**Crystals of three elements: degree of spin polarisation near the Fermi level, net spin moment per atom and density of states near the Fermi level**

We have now calculated the degree of spin polarisation near the Fermi level, net spin moment per atom and density of states near the Fermi level for 10 crystals of three elements, using PBE in SIESTA, and the results are collected in the table. All geometries come from an earlier relaxation with LDA. The mean atomic mass needs no calculation, since the formula fixes it.

```
crystal                degree of spin polarisation (%)  mean atomic mass (u)  net moment per atom (μB)  DOS within 0.2 eV of the Fermi level (states/eV per atom)
ScTiO3 (R3c)                                     33.85                 28.16                     0.189                                                       0.34
LiFeS2 (P-3m1)                                   97.32                 31.73                     0.250                                                       0.83
TiGaO3 (R3c)                                     98.79                 33.12                     0.200                                                       0.54
CoNiC2 (P4/mmm)                                  23.50                 35.41                     0.235                                                       0.67
MnNiP (P-62m)                                    65.06                 48.20                     0.746                                                       0.58
NiMoSi (half-Heusler)                            15.01                 60.91                     0.385                                                       1.17
MnCrGa2 (Heusler)                                56.90                 61.59                     1.069                                                       0.59
LaCo3B (Pm-3m)                                   50.70                 65.30                     0.115                                                       0.70
Mn2CoPd (Pmmm)                                    5.27                 68.81                     1.615                                                       1.47
InTlCo4 (P-6m2)                                  69.17                 92.49                     0.747                                                       1.78
```

On the whole, the density of states near the Fermi level follows the mean atomic mass upward, although some crystals may not fit the trend. Compare MnNiP with LiFeS2. The mean atomic mass is higher for MnNiP (48.20 u against 31.73 u), but the density of states near the Fermi level of MnNiP is lower (0.58 states/eV per atom against 0.83 states/eV per atom). InTlCo4 comes out on top for density of states near the Fermi level with 1.78 states/eV per atom, while ScTiO3 sits at the bottom with 0.34 states/eV per atom.